Calculated quantities: mean nearest-neighbour distance, longitudinal speed of sound, bulk modulus and density. Set: 12 crystals that contain tantalum. Method: PET-OMAD-S. Program: UPET.

```
crystal            mean nearest-neighbour distance (Å)  longitudinal speed of sound (km/s)  bulk modulus (GPa)  density (g/cm³)
Ta5NbN6 (P-6)                                   2.0788                                 6.3              290.12             13.3
Ta3VW2N6 (Pmm2)                                 2.1582                                 6.5              335.16             14.3
Ta2Nb3VC6 (C2/m)                                2.1643                                 7.0              286.03              9.9
Ta2NbN3 (R32)                                   2.2109                                 6.7              309.23             12.9
TaNb3Bi2P2 (Pmm2)                               2.6385                                 4.8              147.82             10.3
Ta2Pd5Ir5 (P2/c)                                2.6900                                 5.0              255.65             17.5
TiTa4Ru5 (P4/mmm)                               2.6908                                 5.0              247.28             14.0
Ta3Sb (Pm-3n)                                   2.6970                                 4.5              187.80             15.3
TaNb (P2_1/m)                                   2.8141                                 3.9              160.79             12.9
TaNb (P4/mmm)                                   2.8357                                 3.8              161.20             12.9
Hf2Ta3 (C2/m)                                   2.8374                                 3.3              130.00             15.7
TaNbSb4 (P2/c)                                  2.8374                                 4.5              104.73              9.5
```

Longitudinal speed of sound ranges from 3.3 km/s for Hf2Ta3 to 7.0 km/s for Ta2Nb3VC6. Crystals with a larger mean nearest-neighbour distance mostly have a lower longitudinal speed of sound. The tendency does not hold for Ta2Nb3VC6 compared with Ta5NbN6. Although the mean nearest-neighbour distance of Ta2Nb3VC6 is larger (2.1643 Å against 2.0788 Å), its longitudinal speed of sound, 7.0 km/s, is higher than the 6.3 km/s of Ta5NbN6.